# Band gaps for a set of crystals that contain germanium

Listed here are 10 crystals that contain germanium together with their band gaps. The calculations used revTPSS as implemented in VASP. Geometries come from a prior relaxation with r2SCAN. The column of mean atomic mass is taken from the formulas alone.

```
crystal           mean atomic mass (u)  band gap (eV)
Si5Ge6Sn3 (R3m)                   66.6          0.000
Ru4GeB (P4mm)                     81.3          0.000
Si3Ge2Sn (P3m1)                   58.0          0.234
Si7Ge3 (Imm2)                     41.4          0.450
La3GeN3O2 (Fmm2)                  62.6          1.909
WGeO5 (I4mm)                      48.1          1.917
GeSnO4 (Pmmm)                     42.6          1.061
Pd2Ge (P6_3/mmc)                  95.2          0.000
Si2GeSnO8 (P3)                    31.3          3.723
NiPd3Si3Ge (Pm)                   66.9          0.000
```

Averaged over the 4 crystals that contain oxygen, the band gap is 2.152 eV. The remaining crystals average 0.114 eV. On the whole, mean atomic mass runs against band gap: where the band gap is larger, the mean atomic mass tends to be lower. The trend does not hold for La3GeN3O2 and Si7Ge3. Although the band gap of La3GeN3O2 is larger (1.909 eV versus 0.450 eV), its mean atomic mass is higher (62.6 u versus 41.4 u).